Below are the mean nearest-neighbour distance and formation energy of 13 crystals that contain hafnium, all calculated in UPET at the PET-MAD-S 1.6 level.

| crystal | structure | mean nearest-neighbour distance (Å) | formation energy (eV/atom) |
|---|---|---|---|
| SrHfSb2S2 | P4mm | 2.76 | -1.18 |
| HfSn3TeSe2S5 | P1 | 2.61 | -0.71 |
| HfSn3S8 | R-3m | 2.57 | -0.82 |
| HfTiMoSi6 | P2 | 2.54 | -0.44 |
| ZrHf2TiCu4Si8 | I4mm | 2.51 | -0.48 |
| HfTiZn2Cu4Se8 | C2 | 2.43 | -0.73 |
| Zr3HfN4 | C2/m | 2.27 | -1.97 |
| ZrHf3N4 | R-3m | 2.26 | -1.93 |
| HfNbN2 | P6_3/mmc | 2.23 | -1.63 |
| ZrHf2Ta2N5 | Imm2 | 2.22 | -1.56 |
| Hf2GeN4 | Pm | 1.94 | -1.15 |
| HfGe5N8 | R-3m | 1.94 | -0.29 |
| HfSi3C4 | P3m1 | 1.93 | -0.23 |

The mean nearest-neighbour distance does not follow the formation energy in any clear way here. For the 3 crystals that contain silicon, the formation energy averages -0.38 eV/atom. For the others it averages -1.20 eV/atom.